This table gives the density and minimum direct gap of 10 crystals of four elements. Every value was computed with PBEsol using SIESTA.

```
crystal	density (g/cm³)	minimum direct gap (eV)
Sr2TaBiO6 (I4/m)	7.4	2.654
SrTi2PbO6 (Fm-3m)	6.7	1.887
Ba2TiSnO6 (Fm-3m)	6.6	2.747
Cs2TaNbO6 (Pmm2)	6.0	2.644
ZrGe3Sn2O9 (Cmmm)	5.6	1.453
ZnAlInO4 (R3m)	5.4	1.044
Cs4CdPb3Br12 (Im-3m)	4.8	2.305
Mg3Zn2CdTe6 (P3m1)	4.6	1.229
AlGa3Sb2P2 (Amm2)	4.6	0.244
AlGaCu2S4 (I-42m)	4.0	1.032
```

At 7.4 g/cm³, the density of Sr2TaBiO6 is the highest listed. AlGaCu2S4 sits at the other end with 4.0 g/cm³. Minimum direct gap and density tend to rise together here: where the minimum direct gap is larger, the density is usually higher too. Consider Cs2TaNbO6 and SrTi2PbO6. Although the minimum direct gap of Cs2TaNbO6 is larger (2.644 eV against 1.887 eV), its density is lower: 6.0 g/cm³ against 6.7 g/cm³. Mean density: 6.3 g/cm³ for the 6 crystals that contain oxygen, 4.5 g/cm³ for the others. For ZnAlInO4 and AlGaCu2S4, the minimum direct gap hardly differs (1.044 eV against 1.032 eV), while the density does (5.4 g/cm³ against 4.0 g/cm³).